**The density and mean nearest-neighbour distance of crystals of space group Pm**

For 20 crystals of space group Pm we have calculated the density and mean nearest-neighbour distance with r2SCAN+rVV10, using VASP, and the results are collected in the following table. We should add that the mean atomic mass does not come from the calculations, since it is fixed by the chemical formula alone.

```
crystal       density (g/cm³)  mean nearest-neighbour distance (Å)  mean atomic mass (u)
ZrSi3GeSnN8               4.6                                 1.81                    34
Mg2ZnCu3O6                5.7                                 1.96                    33
Ni3PdSi3Ge                7.1                                 2.32                    55
CoRuSi                    8.8                                 2.34                    63
TiPtIr2Si4               10.2                                 2.41                    92
Al4In4Se5S3               4.2                                 2.45                    66
Hf2NbNiSi4                8.4                                 2.45                    78
MoSeS                     5.8                                 2.45                    69
GeSeS                     4.8                                 2.46                    61
ZrHf2NiSi4                7.9                                 2.47                    77
HfPt3Si4                 11.4                                 2.47                   110
PtSnSe2S2                 6.6                                 2.48                    89
ReW2MoSe8                 8.3                                 2.53                   107
W4Te3Se2S3                8.2                                 2.54                   114
Ge4Te2SeS                 5.4                                 2.59                    82
Nb2Mo2Te3Se5              6.8                                 2.61                    96
Re3WTe7S                  9.3                                 2.63                   139
Pt3Ir5WMo7               16.8                                 2.70                   150
ZrHf3Te3Se5               7.0                                 2.72                   117
ZrSn3Te2Se6               5.8                                 2.74                    98
```

The mean nearest-neighbour distance is largest for ZrSn3Te2Se6, where it reaches 2.74 Å, and smallest for ZrSi3GeSnN8, where it comes to 1.81 Å. On the whole, crystals with a higher mean atomic mass also tend to have a larger mean nearest-neighbour distance, although the trend is not without exceptions. HfPt3Si4 is one case that doesn't fit. Its mean atomic mass of 110 u is higher than the 82 u of Ge4Te2SeS. Its mean nearest-neighbour distance of 2.47 Å is smaller than the 2.59 Å of Ge4Te2SeS.